### Summary: formation energy and density of crystals that contain tellurium

The table lists the formation energy and density of 8 crystals that contain tellurium, which I calculated with AM05 in VASP 6.6.1.

| crystal | structure | formation energy (eV/atom) | density (g/cm³) |
|---|---|---|---|
| GeSnTe2 | P4/mmm | -0.15 | 6.5 |
| CdPbTeSe | R3m | -0.39 | 7.8 |
| InPbTe2 | P4/mmm | -0.30 | 7.5 |
| SnBi2Te4 | I-4m2 | -0.14 | 7.2 |
| GeBi2Te4 | I-4m2 | -0.06 | 7.3 |
| PbBi2Te4 | I-4m2 | -0.15 | 7.6 |
| ThGeTe | I4/mmm | -1.01 | 9.1 |
| ThBiTe | P4/nmm | -0.92 | 10.4 |

Crystals with a higher density mostly have a lower formation energy. GeBi2Te4 and GeSnTe2 go against this. GeBi2Te4 has the higher density of the two (7.3 g/cm³ against 6.5 g/cm³), but its formation energy of -0.06 eV/atom is higher than the -0.15 eV/atom of GeSnTe2.